## Computed values of formation energy, density and mean nearest-neighbour distance for crystals that contain titanium

I used VASP 6.6.1 with PBE+D3(BJ) to calculate the formation energy, density and mean nearest-neighbour distance of 14 crystals that contain titanium. The table collects the results.

| crystal | structure | formation energy (eV/atom) | density (g/cm³) | mean nearest-neighbour distance (Å) |
|---|---|---|---|---|
| TiMo3Te8 | Pm | -0.328 | 7.780 | 2.73 |
| HfTiI8 | C2 | -1.146 | 5.490 | 2.71 |
| Hf4TiSe10 | C2/m | -1.283 | 7.303 | 2.63 |
| Zr2TiTaSe8 | C2/m | -1.127 | 6.424 | 2.63 |
| TiW3Te3Se5 | Pm | -0.452 | 8.829 | 2.58 |
| Ti3AgSe6 | P-3m1 | -0.960 | 5.993 | 2.58 |
| Hf3TiSe5S3 | P3m1 | -1.408 | 6.659 | 2.57 |
| HfTiMo2Te4S4 | P3m1 | -0.767 | 6.707 | 2.55 |
| Hf2TiSe2S4 | P-3m1 | -1.450 | 5.997 | 2.53 |
| HfTiSe2S2 | P2/m | -1.380 | 5.870 | 2.50 |
| TiPbCl6 | R3 | -1.496 | 3.546 | 2.42 |
| HfTiBrCl7 | P1 | -1.762 | 3.446 | 2.33 |
| TiBrCl3 | P1 | -1.587 | 3.002 | 2.29 |
| TiWO4 | P-6m2 | -2.189 | 7.167 | 2.03 |

Of the crystals listed, TiMo3Te8 has the largest mean nearest-neighbour distance (2.73 Å) and TiWO4 the smallest mean nearest-neighbour distance (2.03 Å). In most pairs of crystals, the one with the larger mean nearest-neighbour distance also has the higher formation energy. One deviation concerns Hf4TiSe10 and HfTiMo2Te4S4: with 2.63 Å against 2.55 Å, Hf4TiSe10 has the larger mean nearest-neighbour distance, yet its formation energy, -1.283 eV/atom, is lower than the -0.767 eV/atom of HfTiMo2Te4S4. HfTiI8 and TiW3Te3Se5 also go against the tendency: HfTiI8 has the larger mean nearest-neighbour distance (2.71 Å against 2.58 Å), yet its formation energy is lower than that of TiW3Te3Se5 (-1.146 eV/atom against -0.452 eV/atom). The crystals TiMo3Te8 and HfTiI8 have nearly the same mean nearest-neighbour distance (2.73 Å and 2.71 Å), but their formation energy differs clearly: -0.328 eV/atom against -1.146 eV/atom.